### Crystals of two elements compared by maximum zone-centre phonon frequency without LO shift and transverse speed of sound

Each row of the table belongs to one of 15 crystals of two elements and shows its maximum zone-centre phonon frequency without LO shift and transverse speed of sound, as VASP 6.6.1 calculates them with PBEsol.

```
crystal    structure  max. phonon at Γ, no LO shift (cm⁻¹)  transverse speed of sound (km/s)
BaSn2          P-3m1                                 152.5                               1.8
RhTe       NiAs type                                 209.8                               2.0
Mg2Sb         I4/mmm                                 260.9                               2.0
La2S3          P-3m1                                 267.1                               2.1
ZrNb2    cubic Laves                                 287.3                               2.0
FeCo3     Cu3Au type                                 308.5                               3.3
NiO        rock salt                                 336.8                               2.7
Li3In2          R-3m                                 361.1                               2.3
Al2Ru         I4/mmm                                 448.8                               4.5
RuP4          P2_1/c                                 512.6                               4.7
Si5C           I-4m2                                 585.5                               5.2
Ti3N          P6_322                                 600.9                               3.9
Si7C           I-42m                                 696.1                               5.4
CO2         P4_32_12                                1242.4                               6.5
VH2         fluorite                                1383.2                               4.5
```

- Of all entries, VH2 has the highest maximum zone-centre phonon frequency without LO shift, at 1383.2 cm⁻¹, and BaSn2 the lowest maximum zone-centre phonon frequency without LO shift, at 152.5 cm⁻¹.
- When we move to crystals whose transverse speed of sound is higher, the maximum zone-centre phonon frequency without LO shift mostly becomes higher too.
- Si5C runs against this tendency: its transverse speed of sound is higher than that of VH2 (5.2 km/s against 4.5 km/s), yet its maximum zone-centre phonon frequency without LO shift is lower (585.5 cm⁻¹ against 1383.2 cm⁻¹).
- Splitting the table, we find a mean maximum zone-centre phonon frequency without LO shift of 841.3 cm⁻¹ for the 3 crystals that contain carbon and of 427.5 cm⁻¹ for all others.